## Maximum atomic spin moment and band gap of crystals that contain fluorine

For 11 crystals that contain fluorine we now have maximum atomic spin moment and band gap, calculated at the PBEsol level in FLEUR. They are all in the table. Structures come from an earlier relaxation with PBE.

| crystal | structure | max. spin moment of an atom (μB) | band gap (eV) |
|---|---|---|---|
| CuClF | half-Heusler | 0.00 | 0.0 |
| RbIn2MoF6 | Fm-3m | 1.89 | 0.0 |
| KCoF3 | cubic perovskite | 2.54 | 0.0 |
| ZnCo3F8 | P2/m | 2.65 | 0.3 |
| Mn2NF | R-3m | 2.74 | 0.0 |
| K2MgFeF6 | C2/m | 3.55 | 0.2 |
| LiTl2FeF6 | P-3m1 | 4.04 | 1.5 |
| LiFeF4 | Cmmm | 4.05 | 0.7 |
| MnTlF3 | cubic perovskite | 4.39 | 1.1 |
| RbMnF3 | cubic perovskite | 4.40 | 1.4 |
| MnClF | half-Heusler | 4.58 | 2.3 |

There is a general tendency for a larger maximum atomic spin moment to come with a larger band gap. Not every pair follows it. For MnTlF3 the maximum atomic spin moment is 4.39 μB and for LiTl2FeF6 it is 4.04 μB, but the band gap of MnTlF3 (1.1 eV) is smaller than that of LiTl2FeF6 (1.5 eV). Among the crystals, 4 contain manganese. Their mean maximum atomic spin moment is 4.03 μB, against 2.67 μB for the remaining ones.